Calculated with MACE-MPA-0 in MACE, the elastic constant C12, mean nearest-neighbour distance and formation energy of 14 crystals that contain manganese are listed here.

| crystal | structure | C12 (GPa) | mean nearest-neighbour distance (Å) | formation energy (eV/atom) |
|---|---|---|---|---|
| MnCu3Sb2 | P4mm | 37.96 | 2.6461 | 0.0499 |
| Mn3FeRu12 | Im-3m | 182.67 | 2.6640 | 0.1056 |
| MnGaNiPt | F-43m | 175.01 | 2.6195 | -0.4117 |
| MnFeNi3Pt3 | P-4m2 | 175.29 | 2.6120 | -0.2509 |
| VMn3 | Cu3Au type | 140.07 | 2.5325 | -0.0333 |
| MnFe2Pt | P-6m2 | 138.80 | 2.5314 | 0.0498 |
| MgMnSeS | R3m | 49.66 | 2.6557 | -0.8799 |
| Mn6ZnAlC2 | P4/mmm | 97.73 | 2.0821 | -0.1711 |
| VMnP | P4/nmm | 160.49 | 2.3755 | -0.6757 |
| Mn2ZnNi3 | P4/mmm | 140.54 | 2.5192 | -0.1285 |
| Sc3Mn3Sn2 | P-6m2 | 44.10 | 2.8437 | -0.1085 |
| MnFe5Co4 | P4/mmm | 142.67 | 2.4686 | -0.0155 |
| MnCoNi | P3m1 | 105.14 | 2.4362 | 0.0931 |
| MnFe7Ni5Pt | P4mm | 63.80 | 2.5263 | -0.0335 |

Knowing the elastic constant C12 of a crystal here says little about its mean nearest-neighbour distance.